**Table of density of states near the Fermi level and degree of spin polarisation near the Fermi level for crystals of four elements**

For 7 crystals of four elements, the table gives the density of states near the Fermi level and degree of spin polarisation near the Fermi level as calculated in Quantum ESPRESSO 7.5 at the WC level. Before the calculations, each structure was relaxed using PBE. The column for mean atomic mass comes from the formula, not from the calculations.

```
crystal            DOS within 0.2 eV of the Fermi level (states/eV per atom)  degree of spin polarisation (%)  mean atomic mass (u)
LiTiPbH6 (F-43m)                                                         0.4                               53                    30
Sr2RuSnO6 (I4/m)                                                         0.4                               99                    49
Ba2CoMoO6 (Fm-3m)                                                        0.5                              100                    53
Mn2Al4NiHg (Pmmm)                                                        0.5                                6                    60
La2AlFeO6 (Fm-3m)                                                        0.7                               22                    46
Mn3GaFe3Ge (P4mm)                                                        0.7                               19                    59
HfCoNiSi2 (I-4m2)                                                        0.8                                3                    70
```

Crystals with a higher degree of spin polarisation near the Fermi level mostly have a lower density of states near the Fermi level. The tendency does not hold for Ba2CoMoO6 and LiTiPbH6. Although Ba2CoMoO6 has a higher degree of spin polarisation near the Fermi level (100 % against 53 %), its density of states near the Fermi level of 0.5 states/eV per atom is higher than the 0.4 states/eV per atom of LiTiPbH6. The 3 crystals that contain oxygen have a mean degree of spin polarisation near the Fermi level of 74 %, the others a mean of 20 %.

Calculations of this kind do not show whether all of these crystals can be made. Some of them exist only on paper.